### Density of states near the Fermi level and work function across a set of films with (0001) faces

The table below gives the density of states near the Fermi level and work function of 11 films with (0001) faces, calculated with PBEsol in ABINIT 10.8.3.

\begin{tabular}{lrrrr}
\hline
crystal & crystal structure & film & DOS within 0.2 eV of the Fermi level (states/eV per atom) & work function (eV) \\
\hline
Cd(0001) & hcp & 15.9 Å & 0.2 & 4.006 \\
Ag(0001) & P6\_3/mmc & 16.4 Å & 0.3 & 4.566 \\
Pt2Si3(0001) & P6\_3/mmc & 18.0 Å & 0.3 & 4.346 \\
Au(0001) & hcp & 12.0 Å & 0.3 & 5.396 \\
MgAl2(0001) & CdI2 type & 21.5 Å & 0.4 & 4.076 \\
Li(0001) & hcp & 20.0 Å & 0.5 & 3.286 \\
InBi(0001) & – & 8 Å, In at the surface & 0.5 & 3.930 \\
SnBi(0001) & – & 8 Å, Sn at the surface & 0.8 & 4.340 \\
Fe2O3(0001) & R-3c & 6.6 Å & 0.8 & 4.126 \\
IrRu2(0001) & CdI2 type & 6.6 Å & 1.0 & 5.212 \\
Sc(0001) & hcp & 10.2 Å & 2.7 & 3.542 \\
\hline
\end{tabular}

The density of states near the Fermi level runs from 0.2 states/eV per atom for Cd(0001) up to 2.7 states/eV per atom for Sc(0001). Sorting the table by work function does not put the density of states near the Fermi level in any recognisable order.